The calculations covered 10 films that contain hafnium. They were done in Quantum ESPRESSO 7.5 with PBE. The table records the surface energy and work function for each.

| crystal | crystal structure | film | surface energy (J/m²) | work function (eV) |
|---|---|---|---|---|
| ZrHfTiN3(010) | Imm2 | 6.7 Å | 1.337 | 2.4 |
| MgHf(11-20) | WC type | 6.1 Å | 1.315 | 3.5 |
| HfTiSi3Ge(100) | C2 | 4.3 Å | 1.394 | 4.2 |
| HfMoN2(11-20) | P-6m2 | 8.9 Å | 2.032 | 4.0 |
| HfMoSi(001) | Pnma | 4.1 Å | 2.436 | 4.3 |
| BaHfCCl(11-20) | R3m | 3.6 Å | 0.637 | 2.2 |
| HfTiC2(10-10) | R-3m | 4.6 Å | 4.005 | 3.7 |
| Hf2Ag(100) | I4/mmm | 4.8 Å | 1.820 | 3.7 |
| HfWO4(010) | Cmmm | 7.0 Å | 0.776 | 3.7 |
| HfTi3N4(110) | P4/mmm | 8.7 Å | 1.287 | 2.6 |

Work function and surface energy tended to rise together. A larger work function usually came with a higher surface energy. An exception appeared with HfTiSi3Ge(100). Its work function of 4.2 eV exceeded the 3.7 eV of HfTiC2(10-10). Its surface energy of 1.394 J/m² was nonetheless lower than that of HfTiC2(10-10), which was 4.005 J/m². The largest work function belonged to HfMoSi(001). It came to 4.3 eV. The smallest belonged to BaHfCCl(11-20), at 2.2 eV.